Calculated density of states near the Fermi level and net spin moment per atom of films that contain cobalt

The table below lists the density of states near the Fermi level and net spin moment per atom of 10 films that contain cobalt, calculated with LDA in VASP. The geometries used here come from an earlier relaxation with PBEsol.

| crystal | crystal structure | film | DOS within 0.2 eV of the Fermi level (states/eV per atom) | net moment per atom (μB) |
|---|---|---|---|---|
| AlCoCu(110) | half-Heusler | 9.7 Å | 0.821 | 0.043 |
| VCo2Sn(110) | Heusler | 8.4 Å | 1.081 | 0.195 |
| Al2Co(11-20) | CdI2 type | 6.9 Å | 0.907 | 0.218 |
| Co3Si2(11-20) | P-6m2 | 3.8 Å | 1.097 | 0.268 |
| CoSi(110) | CsCl type | 11.7 Å | 0.776 | 0.134 |
| CoRuSiGe(100) | P2_1 | 9.2 Å | 0.537 | 0.000 |
| AlCoPt(100) | I4mm | 5.5 Å | 1.057 | 0.526 |
| FeCo(010) | Cmmm | 4.0 Å | 1.032 | 2.212 |
| Fe4Co(001) | I4/mmm | 7.0 Å | 1.271 | 2.470 |
| CaCo2As2(101) | I4/mmm | 7.4 Å | 0.620 | 0.000 |

There is a general tendency for the density of states near the Fermi level to be higher in crystals whose net spin moment per atom is larger, with some departures. An exception is FeCo(010): its net spin moment per atom (2.212 μB) is larger than that of VCo2Sn(110) (0.195 μB), yet its density of states near the Fermi level (1.032 states/eV per atom) is lower than that of VCo2Sn(110) (1.081 states/eV per atom).